For 10 crystals of three elements, we calculated the longitudinal speed of sound and volume per atom with PBEsol, using the unnamed code. The results are collected in the table below.

```
crystal,longitudinal speed of sound (km/s),volume per atom (Å³)
Ni3Cu3Sn2 (P-6m2),4.967,13.04
Nb3AlC2 (P6_3/mmc),7.690,13.20
TaAl3Ni2 (P4/mmm),6.027,13.22
AlCu2Ag (P-3m1),4.896,13.72
VAl2Mo5 (P-4m2),6.951,14.64
ZrTiRe4 (P6_3mc),4.990,16.50
ScHfAl (P4/nmm),4.091,21.35
Cs2PbO3 (Cmcm),2.899,22.07
CsRb3F4 (Pm-3m),3.309,23.31
Zn2Cd3Te5 (R3m),3.378,31.61
```

Zn2Cd3Te5 has the largest volume per atom in the table, 31.61 Å³, and Ni3Cu3Sn2 the smallest, 13.04 Å³. In most cases, the crystal with the larger volume per atom has the lower longitudinal speed of sound.

An example that does not fit is VAl2Mo5, whose volume per atom (14.64 Å³) is larger than that of Ni3Cu3Sn2 (13.04 Å³), although its longitudinal speed of sound (6.951 km/s) is higher than that of Ni3Cu3Sn2 (4.967 km/s). Compare Ni3Cu3Sn2 (volume per atom 13.04 Å³, longitudinal speed of sound 4.967 km/s) with Nb3AlC2 (volume per atom 13.20 Å³, longitudinal speed of sound 7.690 km/s): close in the first, clearly apart in the second. Averaged over the 5 crystals that contain aluminium, the volume per atom is 15.23 Å³. For the rest it is 21.31 Å³.